## Table: formation energy and electron mean free path at 300 K for crystals of space group Fm-3m

Each row of the table is one of 11 crystals of space group Fm-3m. The formation energy and electron mean free path at 300 K are given for each. The calculations used PBEsol and were run in the unnamed code.

```json
[
  {"crystal": "CuAg7", "formation energy (eV/atom)": 0.0456, "electron mean free path at 300 K (nm)": 40.82},
  {"crystal": "Cu7Au", "formation energy (eV/atom)": 0.0009, "electron mean free path at 300 K (nm)": 31.72},
  {"crystal": "InAg7", "formation energy (eV/atom)": -0.0387, "electron mean free path at 300 K (nm)": 29.47},
  {"crystal": "AlCu7", "formation energy (eV/atom)": -0.0957, "electron mean free path at 300 K (nm)": 24.32},
  {"crystal": "Cu7Ge", "formation energy (eV/atom)": -0.0178, "electron mean free path at 300 K (nm)": 20.65},
  {"crystal": "InAg6Sn", "formation energy (eV/atom)": -0.0357, "electron mean free path at 300 K (nm)": 14.63},
  {"crystal": "CaMg3", "formation energy (eV/atom)": -0.0636, "electron mean free path at 300 K (nm)": 11.19},
  {"crystal": "TiZn3", "formation energy (eV/atom)": -0.1093, "electron mean free path at 300 K (nm)": 7.99},
  {"crystal": "SrMg3", "formation energy (eV/atom)": -0.0338, "electron mean free path at 300 K (nm)": 6.63},
  {"crystal": "Y6Al2C", "formation energy (eV/atom)": -0.3500, "electron mean free path at 300 K (nm)": 4.15},
  {"crystal": "Sc6Al2O", "formation energy (eV/atom)": -0.9508, "electron mean free path at 300 K (nm)": 3.85}
]
```

The electron mean free path at 300 K and the formation energy tend to rise together in this table. A crystal with a longer electron mean free path at 300 K will most often have a higher formation energy. A few may break the pattern. Here is a case that breaks the rule. AlCu7 has an electron mean free path at 300 K of 24.32 nm, SrMg3 one of 6.63 nm. So the electron mean free path at 300 K is longer for AlCu7. Its formation energy is -0.0957 eV/atom, though, and that is lower than -0.0338 eV/atom for SrMg3. Start with the extremes. CuAg7 has the highest formation energy in the table, at 0.0456 eV/atom. Sc6Al2O has the lowest, at -0.9508 eV/atom.